### Calculated minimum direct gaps of crystals of two elements

The table below lists the minimum direct gaps of 11 crystals of two elements, calculated with HSE03 in VASP. Prior to these calculations, all structures were relaxed with PBE. The mean atomic mass listed in the table is not a result of the calculations but follows directly from the chemical formula.

| crystal | minimum direct gap (eV) | mean atomic mass (u) |
|---|---|---|
| K3Sb (Fm-3m) | 1.16 | 59.76 |
| Si5Ge (P31m) | 1.25 | 35.51 |
| Bi2O3 (R-3c) | 3.39 | 93.19 |
| AlP (zinc blende) | 3.78 | 28.98 |
| TiO2 (P4_2/nmc) | 3.79 | 26.62 |
| TeO2 (P2_12_12_1) | 4.07 | 53.20 |
| BeTe (zinc blende) | 4.28 | 68.31 |
| MnF2 (P4_2/mnm) | 4.64 | 30.98 |
| BeSe (wurtzite) | 4.73 | 43.99 |
| HfO2 (Pca2_1) | 5.87 | 70.16 |
| MgO (rock salt) | 5.89 | 20.15 |

The largest minimum direct gap in the table belongs to MgO (5.89 eV), the smallest to K3Sb (1.16 eV). Sorting the crystals by mean atomic mass does not bring out any consistent trend in the minimum direct gap.